## Results for crystals that contain platinum: Debye temperature and formation energy

The table lists Debye temperature and formation energy for 12 crystals that contain platinum. All values were calculated with MACE-MPA-0 in MACE 0.3.16.

```
crystal,structure,elastic Debye temperature (K),formation energy (eV/atom)
LaZnPt2,P6_3/mmc,220.67,-0.928
Al3GaPt2,Pn-3m,244.48,-0.823
Ti5Ni4Pt4Ge3,Pm,260.29,-0.592
PdPt3Si2Ge2,Pm,280.78,-0.567
TiPtSiGe,Pmn2_1,313.70,-0.564
NiPt2Ge2,Amm2,264.71,-0.385
Fe2Ni4PdPt,Pm,416.18,-0.105
Fe3CoNiPt,Amm2,368.96,-0.083
MnNi6Pt,P4/mmm,430.67,-0.078
Fe2Ni9Pt,Cmmm,448.01,-0.069
Fe7Pt,Cmmm,410.38,-0.026
CoNiPtRu,P4mm,404.17,0.034
```

A higher formation energy goes with a higher Debye temperature in most cases here. This does not hold for CoNiPtRu and MnNi6Pt. CoNiPtRu has the higher formation energy of the two, 0.034 eV/atom against −0.078 eV/atom. Its Debye temperature of 404.17 K is lower than the 430.67 K of MnNi6Pt. At 0.034 eV/atom, the formation energy of CoNiPtRu is the highest here. The formation energy of LaZnPt2, −0.928 eV/atom, is the lowest. Crystals that contain iron, 4 of them, have a mean formation energy of −0.071 eV/atom. The remaining ones have a mean of −0.488 eV/atom.